## Results for crystals of three elements: density and basal-plane lattice thermal conductivity at 300 K

The following table holds the density and basal-plane lattice thermal conductivity at 300 K of 7 crystals of three elements. All values come from calculations with PET-OMat-S+D3(BJ) in UPET 0.3.1.

```
crystal   structure  density (g/cm³)  basal-plane lattice thermal conductivity at 300 K (W/(m K))
Mg4ZnO5      I4/mmm             4.25                                                           22
Sc2GaN3       P-3m1             5.23                                                           12
ScInN2         R-3m             6.52                                                           11
CaMg2As2      P-3m1             3.50                                                            7
TiGeO4       I4_1/a             5.32                                                            6
ScCuS2         P3m1             4.08                                                            6
RbCdP        P4/nmm             4.73                                                            3
```

For these crystals, knowing the density tells us little about the basal-plane lattice thermal conductivity at 300 K.